## Table of elastic constant C44 and volume per atom for crystals that contain indium

This table collects calculated elastic constant C44 and volume per atom for 19 crystals that contain indium, obtained with PBEsol in VASP 6.6.1.

| crystal | structure | C44 (GPa) | volume per atom (Å³) |
|---|---|---|---|
| MnInCl3 | R3m | 16 | 24.39 |
| In2SbAs | R3m | 20 | 31.39 |
| RbInSe2 | R-3m | 20 | 28.28 |
| GaIn2Te2Se | P3m1 | 22 | 26.17 |
| In3SbAsP | P3m1 | 22 | 29.32 |
| ScInSe3 | P6_3/mmc | 22 | 26.23 |
| InAu2 | I4/mmm | 22 | 18.71 |
| Ga4In2Sb3As3 | P3m1 | 26 | 27.48 |
| CaIn3 | Cu3Au type | 28 | 24.92 |
| LiInS2 | I4_1/amd | 34 | 18.54 |
| Ga5InP6 | P3m1 | 38 | 20.92 |
| LiGaInPt | F-43m | 44 | 15.81 |
| Al3InP4 | P-4m2 | 54 | 21.59 |
| ScInAu2 | Heusler | 60 | 18.68 |
| Y3InC | Pm-3m | 64 | 23.03 |
| ScInO3 | R3c | 71 | 12.20 |
| AlInO3 | R-3 | 82 | 10.56 |
| InAlN2 | R-3m | 121 | 10.42 |
| Lu2ScInN4 | I-4m2 | 134 | 12.56 |

The elastic constant C44 tends to fall as the volume per atom rises across the table. Y3InC and LiInS2 are one exception to this tendency: Y3InC has the larger volume per atom (23.03 Å³ against 18.54 Å³), yet its elastic constant C44 is higher (64 GPa against 34 GPa). The mean elastic constant C44 is 86 GPa for the 3 crystals that contain aluminium and 40 GPa for the others.